**Effective electron mass and band gap for crystals that contain arsenic**

Calculations with revPBE in PySCF 2.15.1 gave the effective electron mass and band gap shown here. The set covers 7 crystals that contain arsenic. Before these calculations, the geometries were relaxed with PBEsol.

```
crystal             electron mass (mₑ)  band gap (eV)
Al3Ga3AsP5 (P3m1)                0.325          1.389
BAs (zinc blende)                0.295          1.265
K10Au2As3P (P3m1)                0.264          0.625
K10Au2AsP3 (P3m1)                0.286          0.690
Al3As2P (P3m1)                   0.354          1.554
K5AuAsP (P6_3mc)                 0.274          0.661
AlAs (zinc blende)               0.318          1.560
```

In most cases, where the effective electron mass is larger, the band gap is larger. Al3Ga3AsP5 goes against this. Its effective electron mass is larger than that of AlAs (0.325 mₑ against 0.318 mₑ). Yet its band gap is smaller (1.389 eV against 1.560 eV). The band gap is largest for AlAs and smallest for K10Au2As3P. The two values are 1.560 eV and 0.625 eV.